# Crystals that contain arsenic: calculated band gap, density and volume per atom

The table below lists the band gap, density and volume per atom of 19 crystals that contain arsenic, as calculated with N12 in VASP. The mean atomic mass is not a calculated result. It follows directly from the chemical formula.

| crystal | structure | band gap (eV) | density (g/cm³) | mean atomic mass (u) | volume per atom (Å³) |
|---|---|---|---|---|---|
| As2SeO2 | I4/mmm | 0.00 | 6.3 | 52.2 | 13.77 |
| Zn2Si2As3P | C2 | 1.26 | 4.5 | 55.3 | 20.35 |
| CaMn2As2 | P-3m1 | 0.00 | 5.7 | 60.0 | 17.53 |
| MgGeAs2 | I-42d | 0.77 | 4.2 | 61.7 | 24.22 |
| Ga2In2AsP3 | Pmm2 | 0.84 | 4.9 | 67.1 | 22.97 |
| BaMg2As2 | P-3m1 | 1.00 | 4.3 | 67.2 | 26.07 |
| In6AsN5 | P31m | 0.00 | 6.8 | 69.5 | 17.01 |
| GaAs | NiAs type | 0.00 | 6.6 | 72.3 | 18.28 |
| GaAs | Pa-3 | 0.00 | 5.8 | 72.3 | 20.65 |
| GaAs | wurtzite | 0.49 | 5.3 | 72.3 | 22.50 |
| Ga4SbAs3 | Cm | 0.00 | 5.4 | 78.2 | 24.00 |
| CdGeAs2 | I-42d | 0.00 | 5.6 | 83.7 | 24.99 |
| NbAs | I4_1md | 0.00 | 8.3 | 83.9 | 16.70 |
| InAs | zinc blende | 0.00 | 5.6 | 94.9 | 28.11 |
| Zn2Pb2As3P | C2 | 0.00 | 6.5 | 100.1 | 25.67 |
| Ga2In2Sb3As | Pmm2 | 0.00 | 5.6 | 101.2 | 29.99 |
| In6Sb3As2P | Cm | 0.00 | 5.6 | 102.9 | 30.76 |
| Bi3As5Te6 | Pm | 0.00 | 7.2 | 126.2 | 29.26 |
| Ga2In2Bi3As | Pmm2 | 0.00 | 6.8 | 133.9 | 32.85 |

Looking at the volume per atom column, Ga2In2Bi3As stands at the top with 32.85 Å³, whereas As2SeO2, at 13.77 Å³, has the smallest volume per atom of the table. The two properties tend to move together: where the mean atomic mass is higher, the volume per atom is usually larger too.

The tendency does not hold for NbAs and MgGeAs2. Here the crystal with the higher mean atomic mass is NbAs (83.9 u against 61.7 u), but the volume per atom of NbAs (16.70 Å³) is smaller than that of MgGeAs2 (24.22 Å³). The comparison of CdGeAs2 with NbAs shows that nearly equal mean atomic mass (83.7 u against 83.9 u) can come with a clearly different volume per atom (24.99 Å³ against 16.70 Å³).